### Calculated maximum zone-centre phonon frequency without LO shift, bulk modulus and transverse speed of sound for a set of crystals that contain titanium

Listed below are 10 crystals that contain titanium together with their maximum zone-centre phonon frequency without LO shift, bulk modulus and transverse speed of sound. These quantities were computed with PET-MAD-S 1.6, and the calculations were run in UPET.

| crystal | structure | max. phonon at Γ, no LO shift (cm⁻¹) | bulk modulus (GPa) | transverse speed of sound (km/s) |
|---|---|---|---|---|
| Ti2W3CN4 | P3m1 | 665.7 | 274.11 | 3.918 |
| TiNb3WC5 | R3m | 627.3 | 264.14 | 4.149 |
| TiNbN2 | Pmm2 | 622.9 | 257.53 | 5.597 |
| HfTiC2 | P4/mmm | 639.9 | 221.99 | 4.406 |
| Ti2Si3C5 | R3m | 846.7 | 186.24 | 5.537 |
| TiTa2Si6 | C222 | 385.6 | 154.78 | 4.202 |
| TiVSi4 | Amm2 | 475.3 | 140.60 | 4.744 |
| TiTaAl3Ag | Amm2 | 335.4 | 118.15 | 3.348 |
| TiAl2Rh | P3m1 | 347.9 | 117.73 | 3.380 |
| TiV | Pmmn | 249.5 | 115.25 | 2.816 |

A higher maximum zone-centre phonon frequency without LO shift is, for the most part, accompanied by a higher bulk modulus. A counterexample is provided by Ti2Si3C5 and TiNb3WC5. With a maximum zone-centre phonon frequency without LO shift of 846.7 cm⁻¹, Ti2Si3C5 exceeds the 627.3 cm⁻¹ of TiNb3WC5 in this respect, yet its bulk modulus is lower: 186.24 GPa, as opposed to 264.14 GPa for TiNb3WC5.